### Data set of ionisation energy, layer spacing and band gap for sheets that contain hafnium

Each row of the table is one of 10 sheets that contain hafnium, and the columns give the ionisation energy, layer spacing and band gap. All values come from calculations with PBE+D3(BJ), run in VASP.

\begin{tabular}{lrrrr}
\hline
crystal & form & ionisation energy (eV) & layer spacing (Å) & band gap (eV) \\
\hline
HfIN & 2 layers & 4.96 & 10.399 & 0.95 \\
HfPtSe4 & 2 layers & 5.16 & 5.962 & 0.41 \\
ZrHfSe4 & 3 layers & 5.45 & 6.071 & 0.26 \\
HfS3 & 2 layers & 5.87 & 8.832 & 1.03 \\
Hf2SnSe3S3 & 2 layers & 5.87 & 6.015 & 0.34 \\
HfPtS4 & 3 layers & 5.99 & 5.611 & 0.85 \\
ZrHfS4 & 4 layers & 6.30 & 5.742 & 0.95 \\
HfS2 & turned 180°, S over S & 6.32 & 6.324 & 1.07 \\
ZrHfN2Cl2 & 3 layers & 6.55 & 9.187 & 1.96 \\
ZrHfO4 & 2 layers & 7.83 & 4.680 & 4.38 \\
\hline
\end{tabular}

The ionisation energy and the band gap tend to go together in this table: a higher ionisation energy usually comes with a larger band gap. Compare Hf2SnSe3S3 with HfIN. Although Hf2SnSe3S3 has the higher ionisation energy (5.87 eV, against 4.96 eV for HfIN), its band gap of 0.34 eV is smaller than the 0.95 eV of HfIN. The highest ionisation energy in the table belongs to ZrHfO4, at 7.83 eV. The lowest belongs to HfIN, at 4.96 eV.